Using the unnamed code with r2SCAN, the substitution energy and distance to the site's neighbours were computed for 12 iridium-doped crystals. The table below summarises the results.

```
crystal      crystal structure                      defect  substitution energy (eV)  mean distance to neighbours (Å)
Zr2InPd2Sb               I-42d  Ir-doped, cell of 24 atoms                     -0.08                           2.7369
Al3Ru4Mo                I4/mmm  Ir-doped, cell of 32 atoms                     -0.61                           2.6273
Al6CoRh2Ru3               Cmmm  Ir-doped, cell of 48 atoms                     -1.28                           2.5951
Hf4Co7Ge6                Im-3m  Ir-doped, cell of 34 atoms                     -1.11                           2.5395
AlFeCo2                Heusler  Ir-doped, cell of 32 atoms                     -0.56                           2.5174
NiSi                     P2_13  Ir-doped, cell of 32 atoms                     -0.48                           2.4618
Cu2ZnSnSe4                 I-4  Ir-doped, cell of 40 atoms                      2.72                           2.4055
SnS                       Pnma  Ir-doped, cell of 32 atoms                      2.38                           2.3899
CdS                zinc blende  Ir-doped, cell of 32 atoms                      3.41                           2.3755
AlN                   wurtzite  Ir-doped, cell of 48 atoms                      7.74                           2.0831
Si3N4                   P6_3/m  Ir-doped, cell of 42 atoms                      7.81                           1.9700
SiO2                    P3_221  Ir-doped, cell of 27 atoms                     10.24                           1.8937
```

The highest substitution energy in the table was that of Ir-doped SiO2 (10.24 eV), and the lowest was that of Ir-doped Al6CoRh2Ru3 (-1.28 eV). The distance to the site's neighbours and the substitution energy generally moved in opposite directions: a larger distance to the site's neighbours mostly went with a lower substitution energy. Compared with Ir-doped Hf4Co7Ge6, Ir-doped Zr2InPd2Sb had a larger distance to the site's neighbours, 2.7369 Å against 2.5395 Å, and yet a higher substitution energy, -0.08 eV against -1.11 eV, contrary to the tendency. A mean substitution energy of -0.98 eV was found for the 3 crystals that contain cobalt, against 3.68 eV for the rest.